### Minimum optical phonon frequency and shear modulus of crystals that contain arsenic

The table covers 11 crystals that contain arsenic. Its columns give the minimum optical phonon frequency and shear modulus, as calculated with PBE in VASP 6.6.1.

| crystal | min. optical phonon at Γ (cm⁻¹) | shear modulus (GPa) |
|---|---|---|
| Mo2AsP (Pmc2_1) | 135.32 | 94.37 |
| GaBAs2 (P-4m2) | 110.57 | 64.32 |
| NiAs2 (Pa-3) | 98.82 | 56.07 |
| Ga4SbAsP2 (Pmm2) | 60.01 | 41.17 |
| MgAl2As2 (R-3m) | 80.90 | 34.17 |
| Al2SbAs (P3m1) | 55.82 | 32.16 |
| AlInAs2 (P-4m2) | 71.29 | 31.69 |
| CaCd2As2 (P-3m1) | 63.58 | 28.97 |
| In2AsP (R3m) | 48.14 | 27.86 |
| AlIn3As4 (P-43m) | 52.47 | 23.67 |
| In2SbAs (P-4m2) | 44.24 | 21.62 |

Crystals with a higher minimum optical phonon frequency mostly have a higher shear modulus as well. Compare AlInAs2 and Ga4SbAsP2. The minimum optical phonon frequency is 71.29 cm⁻¹ for AlInAs2 and 60.01 cm⁻¹ for Ga4SbAsP2. The shear modulus is 31.69 GPa for AlInAs2 and 41.17 GPa for Ga4SbAsP2. So AlInAs2 has the higher minimum optical phonon frequency but the lower shear modulus. CaCd2As2 and Al2SbAs likewise depart from the pattern. Although CaCd2As2 has a higher minimum optical phonon frequency (63.58 cm⁻¹ versus 55.82 cm⁻¹), its shear modulus is lower (28.97 GPa versus 32.16 GPa).